I used SevenNet 0.13.0 with SevenNet-l3i5 to calculate the formation energy and mean nearest-neighbour distance of the 14 crystals of space group P4/nmm in this table.

```
crystal      formation energy (eV/atom)  mean nearest-neighbour distance (Å)
YAgSb2                          -0.6349                                 3.02
LaCuSO                          -2.0694                                 2.39
ZrHfN2                          -1.7572                                 2.24
Na2InH4ClO4                     -1.3418                                 1.42
PdIrGe                          -0.2697                                 2.48
InBiTeO                         -0.5397                                 2.79
Na2BH4ClO4                      -1.5828                                 1.38
LuS2                            -1.6127                                 2.75
NaAlPb                          -0.0375                                 3.06
CaGaC                            0.2634                                 2.12
CeAgSb2                         -0.6661                                 3.05
Cd2SeS                          -0.4896                                 2.73
YMnSi                           -0.6108                                 2.60
NbCr2WN2                        -0.4188                                 2.07
```

In this set, knowing the formation energy of a crystal tells me little about its mean nearest-neighbour distance. The 4 crystals that contain oxygen have a mean formation energy of -1.3834 eV/atom, the others one of -0.6234 eV/atom. The formation energy ranges from -2.0694 eV/atom for LaCuSO to 0.2634 eV/atom for CaGaC. Na2BH4ClO4 and LuS2 have nearly the same formation energy (-1.5828 eV/atom and -1.6127 eV/atom) but clearly different mean nearest-neighbour distances: 1.38 Å and 2.75 Å.